**Data brief: band gap on the k-point mesh and maximum atomic spin moment of crystals that contain tin**

This brief covers 11 crystals that contain tin. Their band gap on the k-point mesh and maximum atomic spin moment were calculated with r2SCAN, run in VASP. All structures were relaxed with PBE+U before these calculations. Gaps under 0.1 eV are given as zero. The mean atomic mass is fixed by the formula and does not depend on the calculations.

\begin{tabular}{lrrr}
\hline
crystal & gap on the k-point mesh (eV) & mean atomic mass (u) & max. spin moment of an atom (μB) \\
\hline
Li5Mn5Sn2O12 (C2) & 0.38 & 31 & 4.5 \\
Li3Co4SnO8 (C2/m) & 0.00 & 31 & 2.9 \\
LiNi2SnF9 (Cccm) & 1.74 & 32 & 1.8 \\
Mn3SnAs4O16 (Pm) & 0.00 & 35 & 4.5 \\
LiFeSnO4 (Imma) & 1.04 & 35 & 4.2 \\
CaVSnO5 (C2/c) & 0.26 & 36 & 1.0 \\
V4Sn2O9F2 (C2/m) & 0.00 & 37 & 1.2 \\
Na2CoSn2O6 (Fdd2) & 0.00 & 40 & 2.6 \\
MnZnSnO4 (Pnma) & 0.00 & 43 & 4.5 \\
Rb2MnSn2O6 (C222\_1) & 0.76 & 51 & 4.5 \\
Mn2SnPb2O8 (C2) & 0.79 & 59 & 1.8 \\
\hline
\end{tabular}

Sorting by maximum atomic spin moment does not bring the band gap on the k-point mesh into any clear order. Splitting the table, the 4 crystals that contain lithium give a mean band gap on the k-point mesh of 0.79 eV, and the rest give 0.26 eV.